For 11 crystals of space group Pmma, we calculated the lattice parameter c, volume per atom and density with PBE+D3(BJ), using VASP 6.6.1. The results are collected in the following table. Unlike the other columns, the mean atomic mass is simply worked out from the formula.

```json
[
  {"crystal": "WMoS4", "c (Å)": 5.46, "mean atomic mass (u)": 68, "volume per atom (Å³)": 17.349, "density (g/cm³)": 6.509},
  {"crystal": "TaWS4", "c (Å)": 5.61, "mean atomic mass (u)": 82, "volume per atom (Å³)": 18.119, "density (g/cm³)": 7.531},
  {"crystal": "ReMoS4", "c (Å)": 5.44, "mean atomic mass (u)": 68, "volume per atom (Å³)": 17.019, "density (g/cm³)": 6.674},
  {"crystal": "MgZnO2", "c (Å)": 6.01, "mean atomic mass (u)": 30, "volume per atom (Å³)": 11.308, "density (g/cm³)": 4.467},
  {"crystal": "ReMoSe4", "c (Å)": 5.67, "mean atomic mass (u)": 100, "volume per atom (Å³)": 19.482, "density (g/cm³)": 8.496},
  {"crystal": "TiMoSe4", "c (Å)": 5.86, "mean atomic mass (u)": 77, "volume per atom (Å³)": 20.199, "density (g/cm³)": 6.298},
  {"crystal": "NbMoS4", "c (Å)": 5.60, "mean atomic mass (u)": 53, "volume per atom (Å³)": 17.912, "density (g/cm³)": 4.899},
  {"crystal": "MgCl2", "c (Å)": 6.10, "mean atomic mass (u)": 32, "volume per atom (Å³)": 22.683, "density (g/cm³)": 2.323},
  {"crystal": "NbMoSe4", "c (Å)": 5.81, "mean atomic mass (u)": 84, "volume per atom (Å³)": 20.272, "density (g/cm³)": 6.891},
  {"crystal": "VMoS4", "c (Å)": 5.45, "mean atomic mass (u)": 46, "volume per atom (Å³)": 16.758, "density (g/cm³)": 4.544},
  {"crystal": "GeSn", "c (Å)": 6.19, "mean atomic mass (u)": 96, "volume per atom (Å³)": 29.258, "density (g/cm³)": 5.430}
]
```

Crystals with a larger volume per atom mostly have a larger lattice parameter c as well. TaWS4 and MgZnO2 go against this tendency. With a volume per atom of 18.119 Å³, TaWS4 is above MgZnO2 (11.308 Å³), while the lattice parameter c of TaWS4, 5.61 Å, is smaller than that of MgZnO2, 6.01 Å. GeSn has the largest volume per atom of all entries (29.258 Å³), while MgZnO2 has the smallest (11.308 Å³).